### Density of states near the Fermi level and work function of films that contain titanium

The table holds density of states near the Fermi level and work function for 16 films that contain titanium. The values come from revPBE calculations run in SIESTA 5.4.2. The geometries come from a prior relaxation with PBEsol.

| crystal | crystal structure | film | DOS within 0.2 eV of the Fermi level (states/eV per atom) | work function (eV) |
|---|---|---|---|---|
| ZrTi2N2O(110) | I4mm | 8.7 Å | 0.5 | 2.006 |
| HfTi3(100) | Imm2 | 4.5 Å | 1.7 | 2.574 |
| YTiGe(100) | P4/nmm | 6.0 Å | 1.5 | 2.896 |
| Hf3TiN2(010) | Amm2 | 3.7 Å | 0.9 | 3.182 |
| TiTaC2(110) | P4/mmm | 6.6 Å | 0.3 | 3.318 |
| Ti2VC2N(110) | I4mm | 6.3 Å | 0.3 | 3.331 |
| ZrTiCoSi2(100) | I-4m2 | 5.6 Å | 0.8 | 3.517 |
| TiNbO4(100) | I-4m2 | 3.9 Å | 0.4 | 3.612 |
| TiSiGe(001) | P2/c | 8.4 Å | 0.6 | 3.642 |
| TiGa(110) | P4/mmm | 15.7 Å | 0.9 | 3.657 |
| Ti3In(0001) | P6_3/mmc | 9.5 Å | 1.6 | 3.745 |
| TiMoN2(10-10) | P-3m1 | 7.4 Å | 0.6 | 3.835 |
| TiNbSi2Ge2(100) | C2 | 8.5 Å | 0.6 | 3.955 |
| TiVSi2Ge2(100) | C2 | 4.2 Å | 0.6 | 4.122 |
| TiAlCoRh(110) | P4mm | 4.2 Å | 0.7 | 4.151 |
| TiAl2Co2(110) | I4mm | 6.0 Å | 1.0 | 4.158 |

Knowing the density of states near the Fermi level of a crystal in this table says little about its work function. Work function ranges from 2.006 eV for ZrTi2N2O(110) to 4.158 eV for TiAl2Co2(110). Mean work function: 3.942 eV for the 3 crystals that contain cobalt, 3.375 eV for the rest.